Point defects in crystals that contain tin: gap between filled and empty levels and defect formation energy

Below are the gap between filled and empty levels and defect formation energy for 12 point defects in crystals that contain tin, calculated with PBE+D3(BJ) as implemented in GPAW.

\begin{tabular}{lrrrr}
\hline
crystal & crystal structure & defect & gap between filled and empty levels (eV) & defect formation energy (eV) \\
\hline
ZrSnS4 & P2/m & Sn vacancy, cell of 23 atoms & 0.30 & 3.456 \\
HfSn3SeS7 & P3m1 & Se-on-S antisite (site 4 of 7), cell of 36 atoms & 0.64 & 0.306 \\
Ti2Sn2SeS7 & P3m1 & Ti-on-Sn antisite (site 1 of 2), cell of 36 atoms & 0.00 & -2.099 \\
PtSnS4 & P2/m & S-on-Pt antisite, −2.25\% biaxial strain in the (001) plane, cell of 24 atoms & 0.75 & 2.047 \\
GeSnSe3S & Pm & Sn-on-Ge antisite (next to 1 S and 5 Se), cell of 24 atoms & 0.07 & -0.635 \\
Hf3SnS8 & P-3m1 & H interstitial, cell of 37 atoms & 0.00 & 0.722 \\
HfSnSe4 & P-3m1 & H interstitial, cell of 25 atoms & 0.00 & 0.630 \\
TiSnSeS3 & P3m1 & O interstitial, cell of 25 atoms & 0.25 & -1.161 \\
Sn2SeS3 & P3m1 & S-on-Se antisite (site 1 of 2), cell of 36 atoms & 0.65 & -0.339 \\
TiSnSe3S & P3m1 & H interstitial, cell of 25 atoms & 0.00 & 0.101 \\
MgSn2O3 & P2\_1/m & Mg-on-Sn antisite (site 1 of 2), cell of 24 atoms & 1.48 & -1.892 \\
HfSnSe2S2 & Pm & Se-on-S antisite (next to 1 Hf and 2 Sn), cell of 24 atoms & 0.00 & 0.349 \\
\hline
\end{tabular}

For the 8 crystals that contain selenium, the mean gap between filled and empty levels is 0.20 eV. The rest of the table averages 0.63 eV. Sorting by defect formation energy tells little about the gap between filled and empty levels here, as the two do not appear to be related. Each defect is neutral, and its energy is computed for atoms exchanged with the pure elements.